### Computed volume per atom and formation energy in crystals that contain silicon

Here we consider 8 crystals that contain silicon and report their volume per atom and formation energy, which were calculated at the MACE-MPA-0 level with MACE. The mean atomic mass listed in the table follows from the formula alone and was not computed.

```
crystal	mean atomic mass (u)	volume per atom (Å³)	formation energy (eV/atom)
Ir8SiGe3 (Pmm2)	149	14.4	-0.0669
Pt2Si (P-62m)	139	14.8	-0.6173
ZrPtSi (half-Heusler)	105	19.1	-1.0156
Ti3Co3Si2Ge (P-6)	50	13.2	-0.7334
SnSiO4 (P2_12_12)	35	10.0	-2.1319
MgSi2GeP4 (I-4)	35	21.5	-0.1709
Cu4SiGeO8 (P3m1)	34	11.0	-1.2461
Si3CO8 (C2/m)	19	8.1	-1.8608
```

On the whole, the formation energy is higher where the volume per atom is larger, although the trend is not strict. Among the departures from this tendency is ZrPtSi. Its volume per atom of 19.1 Å³ exceeds the 14.4 Å³ of Ir8SiGe3, whereas its formation energy (-1.0156 eV/atom) is lower than the -0.0669 eV/atom found for Ir8SiGe3. If we separate the 3 crystals that contain oxygen from the rest, their mean volume per atom is 9.7 Å³, against 16.6 Å³ for the others.